### Worked example: density of states near the Fermi level and defect formation energy of molybdenum vacancies in crystals that contain molybdenum

We start from a table of 19 molybdenum vacancies in crystals that contain molybdenum. The columns give the density of states near the Fermi level and defect formation energy, which were obtained from PBEsol calculations run in VASP 6.6.1.

```
crystal    crystal structure                                                            defect  DOS within 0.4 eV of the Fermi level (states/eV per atom)  defect formation energy (eV)
WMoC2                   Pmm2                                      Mo vacancy, cell of 31 atoms                                                      0.297                           6.5
WMoSi4                  C2/m                                      Mo vacancy, cell of 35 atoms                                                      0.136                           3.9
HfMoPb2S4              P-6m2                                      Mo vacancy, cell of 31 atoms                                                      0.521                           3.8
TaMo                    Cmmm                                      Mo vacancy, cell of 31 atoms                                                      0.785                           3.7
NbMo2              CdI2 type                                      Mo vacancy, cell of 26 atoms                                                      0.714                           3.7
AlMo3                  Pm-3n                                      Mo vacancy, cell of 31 atoms                                                      0.554                           3.6
ZrHfWMo3                 R3m                                      Mo vacancy, cell of 23 atoms                                                      0.780                           3.6
W3Mo                    P2/m                                      Mo vacancy, cell of 31 atoms                                                      0.528                           3.3
WMo5                  P4/mmm                        Mo vacancy (site 2 of 3), cell of 23 atoms                                                      0.688                           3.2
Be2Mo               P6_3/mmc                                      Mo vacancy, cell of 35 atoms                                                      0.313                           3.1
WMo7                   Im-3m                       Mo vacancy (next to 8 Mo), cell of 31 atoms                                                      0.651                           3.0
MoSi4C5                 P3m1                                      Mo vacancy, cell of 39 atoms                                                      0.175                           2.9
TiMoN2                 P-3m1                                      Mo vacancy, cell of 35 atoms                                                      0.429                           2.7
Ti2Mo2CN               I-4m2                                      Mo vacancy, cell of 29 atoms                                                      0.634                           2.6
PtMo3                  Pm-3n                                      Mo vacancy, cell of 31 atoms                                                      0.986                           2.4
Mo4Te6SeS                  –  Mo vacancy (next to 2 Mo, 1 S and 5 Te), sheet, cell of 23 atoms                                                      0.411                           1.9
YMo4N5                P4/mmm                                      Mo vacancy, cell of 29 atoms                                                      0.533                           1.8
MoAs                P6_3/mmc                        Mo vacancy (site 1 of 2), cell of 31 atoms                                                      0.508                           1.3
TaWMo2N4                P2/m                        Mo vacancy (site 1 of 2), cell of 31 atoms                                                      0.390                           0.7
```

Comparing defect formation energy with density of states near the Fermi level, we find no clear relation between the two in this table. Reading down the defect formation energy column, the Mo vacancy in WMoC2 has the highest value at 6.5 eV, and the Mo vacancy in TaWMo2N4 has the lowest at 0.7 eV. The mean defect formation energy is 2.0 eV for the 4 crystals that contain nitrogen and 3.3 eV for those that do not. We treat the defects as neutral and take the energies for atoms exchanged with the pure elements.